**Calculated values of band gaps for crystals of space group Pmn2_1**

Calculations with SCAN in GPAW 26.7.0 were carried out for 11 crystals of space group Pmn2_1. The resulting band gaps are summarized in the table. The calculations were carried out on structures that had already been relaxed with PBEsol. No calculation is required for the mean atomic mass, which is determined by the formula.

```
crystal    band gap (eV)  mean atomic mass (u)
MgZnO2             2.323                 30.42
Al2AsP             1.685                 39.96
GeSnO4             1.591                 42.56
Pb2SeS             0.442                131.36
In2AsP             0.393                 83.88
Cu2ZnSnS4          0.320                 54.93
GePbO4             0.312                 57.30
PdPtSiGe           0.000                100.55
ZnSiB2C            0.000                 25.42
HgSiB2C            0.000                 52.46
ZnCu2PbS4          0.000                 65.99
```

When the crystals are compared by band gap, no consistent pattern in the mean atomic mass emerges. Averaged over the 3 crystals that contain oxygen, the band gap is 1.409 eV. For the other crystals, the average is 0.355 eV. It should be kept in mind that such calculations do not establish whether each of these crystals can be synthesized. Some are known only as computed structures.